Elastic constant C12, density and formation energy of crystals of three elements

This report covers 17 crystals of three elements. Their elastic constant C12, density and formation energy were obtained from PBE calculations carried out with SIESTA.

```
crystal                C12 (GPa)  density (g/cm³)  formation energy (eV/atom)
PtMoSi (half-Heusler)     194.46             10.1                        0.08
Li6ScPb (R-3m)              9.91              3.1                       −0.03
InAlSb2 (R3m)              27.11              4.8                       −0.14
Ca2LiGe (F-43m)            25.90              2.7                       −0.22
CdHg4Te5 (I-4m2)           19.68              7.2                       −0.26
Li6SeC (P-6m2)             38.19              2.0                       −0.26
HgZnTe2 (R3m)              28.29              6.4                       −0.29
ZnAgPt2 (P4/mmm)          137.89             15.0                       −0.29
HgCdTe2 (R3m)              29.56              6.4                       −0.32
LuMgZn2 (Heusler)          59.43              7.3                       −0.36
GaAlAs2 (P-4m2)            22.07              4.3                       −0.44
Co3PtSi4 (R3)             157.31              8.5                       −0.50
LuMgHg2 (Heusler)          80.83             11.8                       −0.80
Ti4TeSe3 (P-6m2)           60.93              6.2                       −0.97
RbLiS (P6_3/mmc)           12.90              2.7                       −1.25
Lu2InN3 (I4/mmm)           64.10             10.3                       −1.30
YGaO3 (P3m1)               98.75              5.2                       −2.67
```

A higher density is usually found in the crystals with a higher elastic constant C12, although not in every case. An example that breaks the trend is Li6SeC, which has a higher elastic constant C12 than CdHg4Te5 (38.19 GPa and 19.68 GPa) but a density that is lower (2.0 g/cm³ and 7.2 g/cm³). Among these crystals, Li6ScPb has the lowest elastic constant C12, 9.91 GPa, while PtMoSi has the highest elastic constant C12, 194.46 GPa.